## Work function and density of states near the Fermi level of films with (11-20) faces: calculated values

I calculated the work function and density of states near the Fermi level of 15 films with (11-20) faces with PBE, using SIESTA 5.4.2, and the values are collected below. The crystal structures had been relaxed with PBEsol before these calculations.

```
crystal            crystal structure                   film  work function (eV)  DOS within 0.2 eV of the Fermi level (states/eV per atom)
YSc(11-20)                   WC type                  3.4 Å               1.941                                                       3.00
CoAg(11-20)                     R-3m                  8.0 Å               3.872                                                       1.10
ZrTiVN3(11-20)                  P3m1                  4.6 Å               2.960                                                       0.70
TaNbC(11-20)                    P3m1                  7.8 Å               2.959                                                       0.62
Ta2AlC(11-20)                   R-3m                  7.7 Å               3.334                                                       0.58
Ta3W2N5(11-20)                     –  7 Å, W at the surface               4.409                                                       0.52
PtBi(11-20)                NiAs type                  8.7 Å               4.078                                                       0.52
CdNiHg2Pb2(11-20)               R-3m                  7.0 Å               3.598                                                       0.47
Al4CuRu(11-20)                  R-3m                  8.2 Å               4.189                                                       0.47
Ge3Pb(11-20)                    P3m1                  6.3 Å               4.614                                                       0.46
TiTaC2(11-20)                   R-3m                  9.3 Å               3.671                                                       0.37
Al4Ag3(11-20)                    R3m                  7.3 Å               3.962                                                       0.36
ZnPtAs2(11-20)                   R3m                  8.0 Å               4.599                                                       0.33
Si4GeC(11-20)                   P3m1                  7.2 Å               4.667                                                       0.23
Si2GeC(11-20)                   P3m1                  8.6 Å               4.244                                                       0.17
```

The density of states near the Fermi level ranges from 0.17 states/eV per atom for Si2GeC(11-20) to 3.00 states/eV per atom for YSc(11-20). In general, where the work function is larger, the density of states near the Fermi level tends to be lower.

An exception to this tendency: Ta3W2N5(11-20) has a work function of 4.409 eV, above the 3.671 eV of TiTaC2(11-20), but its density of states near the Fermi level (0.52 states/eV per atom) is higher than that of TiTaC2(11-20) (0.37 states/eV per atom). CoAg(11-20) likewise does not follow the tendency when compared with Ta2AlC(11-20). Its work function is larger (3.872 eV versus 3.334 eV), but its density of states near the Fermi level is higher (1.10 states/eV per atom versus 0.58 states/eV per atom).